### Table of formation energy and mean nearest-neighbour distance for crystals that contain lithium

Below are calculated formation energy and mean nearest-neighbour distance for 8 crystals that contain lithium. Method: PET-MAD-S 1.6, program: UPET 0.3.1. The mean atomic mass column isn't a calculated result. It follows directly from the formula.

| crystal | structure | mean atomic mass (u) | formation energy (eV/atom) | mean nearest-neighbour distance (Å) |
|---|---|---|---|---|
| Li3Cd3Ag6Sn4 | Cm | 92.5 | −0.1060 | 2.93 |
| LiIn2Ag | F-43m | 86.1 | −0.1601 | 2.97 |
| LiCdAu2Pt4 | Pmmm | 161.7 | −0.1940 | 2.78 |
| LiMgPtSn | F-43m | 86.3 | −0.7147 | 2.79 |
| LiPt2Sn | Heusler | 129.0 | −0.6073 | 2.73 |
| Li5Bi | R32 | 40.6 | −0.3292 | 2.91 |
| LiZnAlF6 | P312 | 23.7 | −3.3140 | 1.85 |
| LiAl2Rh | Heusler | 41.0 | −0.7397 | 2.60 |

The mean nearest-neighbour distance runs from 1.85 Å for LiZnAlF6 up to 2.97 Å for LiIn2Ag. Crystals with a higher formation energy mostly have a larger mean nearest-neighbour distance as well, though not in every case. Li3Cd3Ag6Sn4 and LiIn2Ag go against this. Li3Cd3Ag6Sn4 has the higher formation energy of the two (−0.1060 eV/atom against −0.1601 eV/atom), yet its mean nearest-neighbour distance is smaller: 2.93 Å against 2.97 Å.